# Density of states near the Fermi level and maximum atomic spin moment of crystals that contain chromium: calculated values

For each of 16 crystals that contain chromium, the density of states near the Fermi level and maximum atomic spin moment were calculated with LDA using GPAW and are given in the table below. The geometries used here come from an earlier relaxation with rev-vdW-DF2.

| crystal | DOS within 0.2 eV of the Fermi level (states/eV per atom) | max. spin moment of an atom (μB) |
|---|---|---|
| CrPTe3 (C2/m) | 0.38 | 2.60 |
| CrTe2 (P-3m1) | 0.53 | 2.45 |
| CrCuIN (R3m) | 0.57 | 2.74 |
| Zn2CrSe4 (P-42m) | 0.39 | 1.94 |
| CrSbS3 (P3m1) | 0.46 | 2.63 |
| CrS2 (I-42d) | 0.55 | 1.85 |
| CrNiAs2Se6 (C2) | 0.28 | 2.18 |
| Cr2BiIBr2 (Pmm2) | 0.50 | 3.15 |
| Zn3CrTl2Se4 (P-4m2) | 0.44 | 3.30 |
| CrPCl (P-6m2) | 0.79 | 3.43 |
| TaCrTe4 (P-6m2) | 0.86 | 2.13 |
| CrPSe3 (C2/m) | 0.38 | 2.56 |
| Cr2TeSe (P4mm) | 0.93 | 0.29 |
| TaCrTe4 (P2/m) | 0.46 | 2.43 |
| CrPtSe4 (P-3m1) | 0.40 | 2.50 |
| Cr2PIBr2 (Pmm2) | 0.33 | 3.00 |

The maximum atomic spin moment ranges from 0.29 μB for Cr2TeSe to 3.43 μB for CrPCl. The data give no clear link between the density of states near the Fermi level and the maximum atomic spin moment. Averaged over the 5 crystals that contain tellurium, the maximum atomic spin moment is 1.98 μB. Over the remaining crystals it is 2.66 μB.